# Ionisation energy and band gap for a set of films with (100) faces

What follows is a table of 9 films with (100) faces with their ionisation energy and band gap, each value calculated with PBE+D3 in SIESTA 5.4.2. The crystal structures themselves had been relaxed beforehand with PBEsol.

| crystal | crystal structure | film | ionisation energy (eV) | band gap (eV) |
|---|---|---|---|---|
| Sr2Ca2Bi2O(100) | Imm2 | 9.6 Å | 2.379 | 0.538 |
| In5SbAs4(100) | I-4m2 | 6.6 Å | 4.603 | 0.241 |
| Mg2SiSnN4(100) | I-4 | 9.4 Å | 4.959 | 0.156 |
| Al2In3As5(100) | Imm2 | 6.3 Å | 5.071 | 0.508 |
| Hg5Te4S(100) | Imm2 | 4.5 Å | 5.150 | 1.730 |
| CdO(100) | P4_2/mnm | 6.1 Å | 5.297 | 0.639 |
| AlGa2P3(100) | I-4m2 | 3.9 Å | 5.623 | 2.040 |
| CsPbBr3(100) | I4/mcm | 16.2 Å | 5.666 | 2.165 |
| Cd2HgF6(100) | Immm | 3.8 Å | 7.374 | 2.768 |

- The band gap follows the ionisation energy fairly well, in the sense that crystals whose ionisation energy is higher mostly have a larger band gap too.
- Not every pair fits, though. Mg2SiSnN4(100) has an ionisation energy of 4.959 eV and Sr2Ca2Bi2O(100) one of 2.379 eV, so Mg2SiSnN4(100) is the one with the higher ionisation energy, and still its band gap of 0.156 eV is smaller than the 0.538 eV of Sr2Ca2Bi2O(100).
- Of all the crystals in the table, Cd2HgF6(100) has the highest ionisation energy, at 7.374 eV, while Sr2Ca2Bi2O(100) has the lowest, at 2.379 eV.